The table below lists the mean nearest-neighbour distance and surface energy of 12 films with (010) faces, calculated with PET-MAD-S 1.6 in UPET 0.3.1.

| crystal | crystal structure | film | mean nearest-neighbour distance (Å) | surface energy (J/m²) |
|---|---|---|---|---|
| SnSiO4(010) | P2_1/c | 4.6 Å | 1.749 | 1.16 |
| La2S2O(010) | Pnma | 8.2 Å | 2.495 | 0.93 |
| YTaO4(010) | P2/c | 11.1 Å | 1.954 | 0.85 |
| TiO2(010) | Pbca | 9.2 Å | 1.841 | 1.15 |
| ZrHfTiN3(010) | Imm2 | 8.9 Å | 2.147 | 1.36 |
| TaW(010) | Cmmm | 9.1 Å | 2.724 | 2.92 |
| Cd2Pb3Se5(010) | C2/m | 12.0 Å | 2.801 | 0.18 |
| W2Mo(010) | Cmmm | 9.5 Å | 2.641 | 3.85 |
| AlGaS3(010) | Cc | 9.6 Å | 2.226 | 0.56 |
| Cu2SnS3(010) | Cc | 17.1 Å | 2.299 | 0.50 |
| MoP2(010) | Cmc2_1 | 22.5 Å | 2.270 | 1.36 |
| InSe(010) | Pnnm | 16.7 Å | 2.676 | 0.78 |

Knowing the surface energy of a crystal in this table gives little indication of its mean nearest-neighbour distance. The highest surface energy belongs to W2Mo(010) (3.85 J/m²), the lowest to Cd2Pb3Se5(010) (0.18 J/m²).